### Calculated substitution energy, maximum gap near the Fermi level and distance to the site's neighbours for point defects in crystals that contain oxygen

The table lists substitution energy, maximum gap near the Fermi level and distance to the site's neighbours for 14 point defects in crystals that contain oxygen. All values were calculated with r2SCAN in VASP.

\begin{tabular}{lrrrrr}
\hline
crystal & crystal structure & defect & substitution energy (eV) & max. gap near the Fermi level (eV) & mean distance to neighbours (Å) \\
\hline
Al2O3 & R-3c & Cl-doped, cell of 40 atoms & 10.548 & 6.465 & 2.22 \\
LiNbO3 & R3c & Se-doped, cell of 40 atoms & 7.746 & 1.744 & 2.44 \\
LaCrO3 & R-3c & Pb-doped, cell of 40 atoms & 7.168 & 2.267 & 2.73 \\
NaTlO2 & R-3m & N-doped, cell of 28 atoms & 4.694 & 0.549 & 2.43 \\
ScTaO4 & P2/c & Mo-doped, cell of 24 atoms & 4.093 & 2.448 & 1.99 \\
Mg2ZnO3 & P-3m1 & Sb-doped, cell of 36 atoms & 4.009 & 1.867 & 2.30 \\
SiGeO4 & Cmmm & Sb-doped, cell of 24 atoms & 3.959 & 2.565 & 2.04 \\
SrSiO3 & cubic perovskite & Sn-doped, cell of 40 atoms & 3.016 & 3.224 & 2.00 \\
GeSn3O8 & Immm & F-doped, cell of 24 atoms & 0.368 & 1.184 & 2.20 \\
Sr2ZrTiO6 & I4/m & Ca-doped, cell of 30 atoms & 0.313 & 3.158 & 2.82 \\
K2ZrO3 & Pnma & Ca-doped, cell of 24 atoms & -0.014 & 3.544 & 2.58 \\
Bi2TeO2 & I4/mmm & Pb-doped, cell of 25 atoms & -0.178 & 0.294 & 2.51 \\
AlAgO2 & R-3m & Sc-doped, cell of 28 atoms & -0.621 & 1.966 & 2.08 \\
InGaZnO4 & R3m & Ca-doped, cell of 28 atoms & -0.779 & 2.080 & 2.33 \\
\hline
\end{tabular}

There is no clear pattern between the maximum gap near the Fermi level and the distance to the site's neighbours in this data. For distance to the site's neighbours, Ca-doped Sr2ZrTiO6 leads with 2.82 Å. Mo-doped ScTaO4 comes last with 1.99 Å.

The defect energies are for neutral defects. Atoms are exchanged with the pure elements.